For this exercise we took 7 point defects in crystals that contain oxygen and calculated their change in volume per atom and distance to the site's neighbours with PBEsol, using VASP. The results are in the table.

| crystal | crystal structure | defect | change in volume (%) | mean distance to neighbours (Å) |
|---|---|---|---|---|
| SiO2 | C222_1 | 4.17% As | 3.4 | 2.333 |
| NiO | R-3m | Ge-doped, cell of 64 atoms | 2.1 | 2.172 |
| Ba3Hf2SnO9 | P-3m1 | N-doped, cell of 30 atoms | 0.7 | 2.137 |
| Mg5Zn2O7 | R-3m | 6.67% Al | 1.2 | 1.975 |
| ReW2O9 | Cmmm | Nb-doped, cell of 24 atoms | 1.2 | 1.968 |
| MgZnO2 | P3m1 | 5.56% N | 0.1 | 1.965 |
| KLaIrO4 | I4mm | 12.5% N | 0.6 | 1.942 |

Next we compared the distance to the site's neighbours with the change in volume per atom. Crystals with a larger distance to the site's neighbours mostly had a larger change in volume per atom as well, though not in every case. Not all crystals followed this. Compared with Nb-doped ReW2O9, N-doped Ba3Hf2SnO9 had a larger distance to the site's neighbours, 2.137 Å against 1.968 Å, and still a smaller change in volume per atom, 0.7 % against 1.2 %. Looking down the change in volume per atom column, we found the largest value for SiO2 with 4.17% As (3.4 %) and the smallest for MgZnO2 with 5.56% N (0.1 %).